Table of volume per atom, estimated Vickers hardness, transverse speed of sound and longitudinal speed of sound for crystals of space group Cm

Using UPET, the volume per atom, estimated Vickers hardness, transverse speed of sound and longitudinal speed of sound of the 7 crystals of space group Cm collected in this table were computed with PET-OMAD-S.

```
crystal     volume per atom (Å³)  estimated Vickers hardness (GPa)  transverse speed of sound (km/s)  longitudinal speed of sound (km/s)
GaIn4BSb6                 30.285                              3.18                               1.9                               3.618
GaIn4As5                  27.091                              3.92                               2.2                               3.989
Ga6Sb5P                   26.922                              4.23                               2.3                               4.048
Al4GaSb4As                27.726                              4.48                               2.6                               4.572
Al2AsP                    21.619                              5.84                               3.5                               6.439
Al4Ga4P7N                 18.955                              6.84                               3.7                               6.573
Si2GeSnC2                 15.117                             10.87                               3.8                               6.718
```

There is a general tendency for the longitudinal speed of sound to be lower where the volume per atom is larger. One deviation concerns Al4GaSb4As and GaIn4As5, where the volume per atom is larger for Al4GaSb4As (27.726 Å³, compared with 27.091 Å³ for GaIn4As5) but the longitudinal speed of sound of Al4GaSb4As (4.572 km/s) is higher than that of GaIn4As5 (3.989 km/s). With 30.285 Å³, GaIn4BSb6 shows the largest volume per atom in the table, while the smallest volume per atom, 15.117 Å³, belongs to Si2GeSnC2. Whether each of these crystals can actually be made is not shown by such calculations. Some are known only on paper.